Table below has 9 crystals of three elements. Columns: Young's modulus, bulk modulus, minimum optical phonon frequency and elastic constant C11. All values calculated with PET-OMat-S in UPET 0.3.1.

| crystal | structure | Young's modulus (GPa) | bulk modulus (GPa) | min. optical phonon at Γ (cm⁻¹) | C11 (GPa) |
|---|---|---|---|---|---|
| Mg3Cu3Sb4 | P-43m | 21.6 | 50.80 | 10.65 | 62.4 |
| Ge2SnPb | P3m1 | 57.2 | 40.51 | 22.63 | 75.0 |
| VSbC2 | P6_3mc | 102.5 | 107.89 | 52.62 | 199.8 |
| Ta2NbP3 | P-3m1 | 190.8 | 175.80 | 56.22 | 267.6 |
| CdNiTe2 | R-3m | 58.5 | 55.52 | 59.02 | 93.3 |
| CoNi2Pt | R-3m | 253.9 | 211.44 | 73.89 | 382.9 |
| LaPt2Si | R-3m | 86.8 | 117.66 | 79.69 | 188.1 |
| CoW4P | P4/mcc | 265.4 | 278.23 | 86.38 | 410.4 |
| Zr3HfN4 | R-3m | 332.4 | 239.72 | 97.26 | 407.8 |

Crystals with a higher elastic constant C11 mostly have a higher bulk modulus too. Not without exceptions. Compare Ge2SnPb and Mg3Cu3Sb4. Ge2SnPb has the higher elastic constant C11, 75.0 GPa against 62.4 GPa. But its bulk modulus is lower, 40.51 GPa against 50.80 GPa. For bulk modulus, CoW4P is at the top with 278.23 GPa and Ge2SnPb at the bottom with 40.51 GPa.